**Computed density, density of states near the Fermi level and volume per atom for a set of crystals of space group C2/m**

We start with 8 crystals of space group C2/m. Their density, density of states near the Fermi level and volume per atom were calculated with r2SCAN in VASP, and the table shows the results. The mean atomic mass in the table is not a calculated result. It follows directly from the chemical formula.

| crystal | density (g/cm³) | DOS within 0.2 eV of the Fermi level (states/eV per atom) | volume per atom (Å³) | mean atomic mass (u) |
|---|---|---|---|---|
| CuPt | 15.8 | 0.620 | 13.560 | 129.31 |
| HfTa3N4 | 14.6 | 0.275 | 11.062 | 97.17 |
| Ta4NbMo | 14.3 | 0.993 | 17.652 | 152.11 |
| TaNbN2 | 11.6 | 0.299 | 10.817 | 75.47 |
| HfNb4N5 | 9.4 | 0.356 | 10.971 | 62.01 |
| FeRuBi2O6 | 8.8 | 0.305 | 12.697 | 67.09 |
| VW2Si6 | 8.2 | 0.290 | 13.149 | 65.24 |
| TaNb3P4 | 7.4 | 0.690 | 16.313 | 72.95 |

If you sort the table by density of states near the Fermi level, you will find that a higher density of states near the Fermi level generally means a larger volume per atom. Look at HfNb4N5 and VW2Si6 to see that the rule is not strict: HfNb4N5 has a higher density of states near the Fermi level (0.356 states/eV per atom against 0.290 states/eV per atom), but a smaller volume per atom (10.971 Å³ against 13.149 Å³).